**The formation energy, density, density of states near the Fermi level and volume per atom of crystals of space group Amm2**

The table lists the formation energy, density, density of states near the Fermi level and volume per atom of 12 crystals of space group Amm2, calculated with PBEsol in GPAW.

| crystal | formation energy (eV/atom) | density (g/cm³) | DOS within 0.2 eV of the Fermi level (states/eV per atom) | volume per atom (Å³) |
|---|---|---|---|---|
| TaWSi3Ge | -0.38 | 10.111 | 0.242 | 14.28 |
| NbWSi3Ge | -0.42 | 8.405 | 0.265 | 14.28 |
| VWSi3Ge | -0.39 | 8.059 | 0.337 | 13.45 |
| Ba2SiGe | -0.55 | 5.009 | 0.348 | 31.11 |
| TiTaAl4 | -0.34 | 5.932 | 0.418 | 15.71 |
| Hf3TiN2 | -1.35 | 11.751 | 0.435 | 14.40 |
| TaW2N3 | -0.64 | 15.956 | 0.442 | 10.24 |
| CoPd5Ge3 | -0.48 | 10.463 | 0.500 | 14.26 |
| Zr2NbRu3Si3 | -0.88 | 8.039 | 0.606 | 15.21 |
| SrTiSi2Sn2 | -0.04 | 5.341 | 0.698 | 22.23 |
| Co3Pd2RuSi3 | -0.49 | 8.710 | 0.873 | 12.18 |
| FeCo | 0.01 | 8.641 | 0.923 | 11.03 |

Crystals with a higher density generally have a smaller volume per atom. Take Hf3TiN2 and VWSi3Ge. The density of Hf3TiN2 is higher, 11.751 g/cm³ against 8.059 g/cm³, but its volume per atom, 14.40 Å³, is larger than that of VWSi3Ge, 13.45 Å³. A larger volume per atom would by itself lower the density of Hf3TiN2 relative to VWSi3Ge. Its atoms, however, are heavier on average (102 u against 65 u), and this makes Hf3TiN2 the denser crystal. Ba2SiGe shows the largest volume per atom in the table (31.11 Å³), while TaW2N3 shows the smallest volume per atom (10.24 Å³). Such calculations leave open whether each of these crystals can be synthesized. Some of them have been described only theoretically.